Crystals of three elements: computed Poisson's ratio, Debye temperature and formation energy

Calculated values of the Poisson's ratio, Debye temperature and formation energy are reported for 10 crystals of three elements. All calculations were performed with SevenNet at the SevenNet-l3i5 level.

```
crystal    structure  Poisson's ratio  elastic Debye temperature (K)  formation energy (eV/atom)
Mo2GeC         P-6m2            0.349                         391.09                      -0.097
Pb2SeS          C2/m            0.298                         187.77                      -0.551
Pb5Se4S         Immm            0.298                         180.13                      -0.562
CsGaS2          C2/c            0.311                         131.39                      -1.074
Zr2Ti3N5        C2/m            0.277                         712.92                      -1.690
Ta2CoRu       P4/mmm            0.451                         182.88                      -0.263
ZrGeO4       P-42_1m            0.289                         613.79                      -2.367
BaNbO3      P6_3/mmc            0.319                         408.15                      -2.681
Na6ZnAl2        C2/m            0.334                         217.83                       0.083
Ni3Pd3Sn2       Pmm2            0.399                         249.15                      -0.291
```

- A broad positive correlation between Poisson's ratio and formation energy is observed, with a higher Poisson's ratio mostly going together with a higher formation energy.
- This tendency is not followed by BaNbO3 and Pb2SeS. Although the Poisson's ratio of BaNbO3 is higher (0.319 against 0.298), its formation energy of -2.681 eV/atom is lower than the -0.551 eV/atom of Pb2SeS.
- The formation energies range from -2.681 eV/atom for BaNbO3 to 0.083 eV/atom for Na6ZnAl2.